## Results for crystals of space group I-42m that contain oxygen: volume per atom and density

This table gives computed volume per atom and density for 8 crystals of space group I-42m that contain oxygen. The calculations used PET-OMat-S as implemented in UPET 0.3.1. Unlike the other columns, the mean atomic mass comes from the formula.

| crystal | volume per atom (Å³) | density (g/cm³) | mean atomic mass (u) |
|---|---|---|---|
| LaYAl2O6 | 10.742 | 5.8 | 37.8 |
| ZrHf2TiO8 | 11.154 | 7.7 | 52.0 |
| ScAgSn2O6 | 12.540 | 6.4 | 48.6 |
| KLaTi2O6 | 12.150 | 5.1 | 37.0 |
| Zr2HfVO8 | 11.245 | 6.6 | 45.0 |
| NaHf2SbO6 | 13.156 | 7.5 | 59.8 |
| RbV2BiO6 | 12.156 | 6.7 | 49.2 |
| Zr3HfO8 | 11.479 | 7.0 | 48.3 |

We observe a positive trend between the density and the mean atomic mass. Exceptions may occur. The trend does not hold for ZrHf2TiO8 and NaHf2SbO6. ZrHf2TiO8 has a density of 7.7 g/cm³, which is higher than the 7.5 g/cm³ of NaHf2SbO6. Its mean atomic mass of 52.0 u is still lower than the 59.8 u of NaHf2SbO6. The density follows from two quantities, the mean atomic mass and the volume per atom. Their ratio, in u per Å³, is converted to g/cm³ by a factor of 1.6605. We separate the 4 crystals that contain hafnium from the rest. Their mean density is 7.2 g/cm³, against 6.0 g/cm³ for the others. ZrHf2TiO8 has the highest density in the table, at 7.7 g/cm³. KLaTi2O6 has the lowest, at 5.1 g/cm³.